## Sheets that contain sulfur: electron affinity and band gap

The rows hold 12 sheets that contain sulfur. Their electron affinity and band gap are calculated values, obtained with LDA in PySCF. The structures were relaxed beforehand with PBE+D3(BJ).

| crystal | form | electron affinity (eV) | band gap (eV) |
|---|---|---|---|
| WS2 | parallel, S over S | 3.73 | 1.679 |
| TaReS4 | single layer | 4.36 | 1.286 |
| PtS2 | single layer | 4.51 | 1.748 |
| ZrSeS | turned 180°, S over Se | 5.60 | 0.362 |
| Bi2S3 | 2 layers | 4.75 | 1.163 |
| P2S3 | 2 layers | 3.75 | 1.803 |
| ZrS2 | parallel, S over S | 5.88 | 0.850 |
| GeS2 | 3 layers | 4.54 | 0.952 |
| InS | turned 180°, S over S | 5.03 | 1.295 |
| PdPtS4 | 2 layers | 5.23 | 0.150 |
| HfS2 | 5 layers | 5.65 | 0.856 |
| HfS3 | 2 layers | 5.28 | 0.935 |

The electron affinity ranges from 3.73 eV for WS2 to 5.88 eV for ZrS2. Sort the rows by electron affinity, and the band gap mostly falls.

HfS2 breaks the tendency. With 5.65 eV, its electron affinity is larger than the 5.23 eV of PdPtS4. Its band gap of 0.856 eV is larger than the 0.150 eV of PdPtS4. A further exception: InS has a larger electron affinity than GeS2 (5.03 eV vs. 4.54 eV), but its band gap is larger (1.295 eV vs. 0.952 eV). PtS2 and GeS2 match in electron affinity (4.51 eV, 4.54 eV) but not in band gap (1.748 eV, 0.952 eV).